We start from a table of 7 crystals that contain rubidium. For each one it gives the band gap and effective electron mass, as calculated with MS2 in GPAW. Before these calculations, the structures were relaxed with a different method, PBE.

```
crystal      structure  band gap (eV)  electron mass (mₑ)
RbNa3F4           Imma           5.11                 0.6
RbNa3F4          Pm-3m           5.03                 0.6
RbSrIBr2        P4/mmm           4.38                 0.4
CsRb2KI2Br2      I-4m2           4.46                 0.4
Rb2Na2PBr         P4mm           0.60                 0.2
RbGeIBr2        P4/mmm           0.48                 0.1
RbSnIBr2        P4/mmm           0.33                 0.1
```

In this set, no crystal has a band gap above that of RbNa3F4 (Imma) (5.11 eV), and none has one below that of RbSnIBr2 (0.33 eV). Crystals with a larger band gap mostly have a larger effective electron mass as well.